Minimum direct gaps of crystals of space group P4/nmm

The table below lists minimum direct gaps for 7 crystals of space group P4/nmm, calculated with r2SCAN+rVV10 in VASP 6.6.1. Before these calculations, the structures were relaxed with r2SCAN, which is not the method used here. Unlike the other columns, the mean atomic mass was not calculated but derived from the formula. Whether each of these crystals can actually be prepared is not established by such calculations. Some are known only as computed structures.

```
crystal	mean atomic mass (u)	minimum direct gap (eV)
BaCdSbF	97.6	0.55
Sn2SeS	87.1	0.78
KMgBi	90.8	0.90
BaCdAsF	85.9	1.29
LaCuTeO	86.5	1.50
LaCuSeO	74.4	1.86
LaCuSO	62.6	1.95
```

A higher mean atomic mass mostly goes together with a smaller minimum direct gap in this table. Compared with Sn2SeS, KMgBi has a higher mean atomic mass, 90.8 u against 87.1 u. Its minimum direct gap, however, is larger: 0.90 eV against 0.78 eV. The largest minimum direct gap in the table is that of LaCuSO, at 1.95 eV, and the smallest is that of BaCdSbF, at 0.55 eV.